**Films with (11-20) faces, calculated band gap, surface energy and mean nearest-neighbour distance**

Below are calculated values of the band gap, surface energy and mean nearest-neighbour distance for 10 films with (11-20) faces. The method throughout was PBE, run in the unnamed plane-wave code.

| crystal | crystal structure | film | band gap (eV) | surface energy (J/m²) | mean nearest-neighbour distance (Å) |
|---|---|---|---|---|---|
| CdSnTeSe(11-20) | R3m | 6.5 Å | 1.4 | 0.13 | 2.76 |
| Sb(11-20) | R-3m | 8.7 Å | 0.0 | 0.32 | 2.89 |
| NaLaSeO(11-20) | R3m | 16.0 Å | 1.7 | 0.33 | 2.47 |
| In5As4N(11-20) | R3m | 6.3 Å | 0.5 | 0.39 | 2.51 |
| Sn2SeS(11-20) | R-3m | 6.3 Å | 0.0 | 0.46 | 2.81 |
| In2AsP(11-20) | R3m | 6.4 Å | 0.6 | 0.54 | 2.59 |
| Ga5As4P(11-20) | R3m | 8.1 Å | 1.1 | 0.57 | 2.43 |
| Li5Al4(11-20) | P-3m1 | 4.5 Å | 0.0 | 0.71 | 2.66 |
| LaErO3(11-20) | P3m1 | 3.8 Å | 0.9 | 0.85 | 2.17 |
| HfVN2(11-20) | P-6m2 | 8.9 Å | 0.0 | 1.94 | 2.05 |

There is a general tendency in the table for a larger mean nearest-neighbour distance to go with a lower surface energy, although it does not hold for every pair. Li5Al4(11-20) goes against this: its mean nearest-neighbour distance is larger than that of NaLaSeO(11-20) (2.66 Å against 2.47 Å), yet its surface energy is higher (0.71 J/m² against 0.33 J/m²). Of the crystals listed, 3 contain selenium. Their mean surface energy is 0.31 J/m², whilst the others come to 0.76 J/m². Of the crystals listed, HfVN2(11-20) has the highest surface energy, at 1.94 J/m², whilst CdSnTeSe(11-20) has the lowest, at 0.13 J/m².